This table gives the mean nearest-neighbour distance, density and formation energy of 9 crystals of space group P-31m. The values come from SevenNet-l3i5 calculations run in SevenNet 0.13.0.

```
crystal      mean nearest-neighbour distance (Å)  density (g/cm³)  formation energy (eV/atom)
Zr10AlCd6Sn                                2.943             7.27                     −0.1429
Zr10AlSnPb6                                2.951             9.22                     −0.3491
Ta5WN6                                     2.230            15.01                     −0.8208
Ti6O                                       2.106             4.68                     −0.8469
HfTa5N6                                    2.244            14.65                     −1.0367
PbAs2O6                                    1.952             6.30                     −1.2754
PbSb2O6                                    2.089             6.60                     −1.4332
AlInCu2O4                                  1.914             5.72                     −1.5664
CaPbSb4O12                                 2.076             5.86                     −1.6703
```

The formation energy ranges from −1.6703 eV/atom for CaPbSb4O12 to −0.1429 eV/atom for Zr10AlCd6Sn. The mean nearest-neighbour distance and the formation energy tend to rise together. Where the mean nearest-neighbour distance is larger, the formation energy is mostly higher too. Zr10AlSnPb6 and Zr10AlCd6Sn go against this tendency. Zr10AlSnPb6 has the larger mean nearest-neighbour distance of the two (2.951 Å against 2.943 Å). Yet its formation energy is lower (−0.3491 eV/atom against −0.1429 eV/atom). The mean nearest-neighbour distance is almost equal for Ti6O (2.106 Å) and CaPbSb4O12 (2.076 Å). The formation energy is −0.8469 eV/atom for Ti6O and −1.6703 eV/atom for CaPbSb4O12.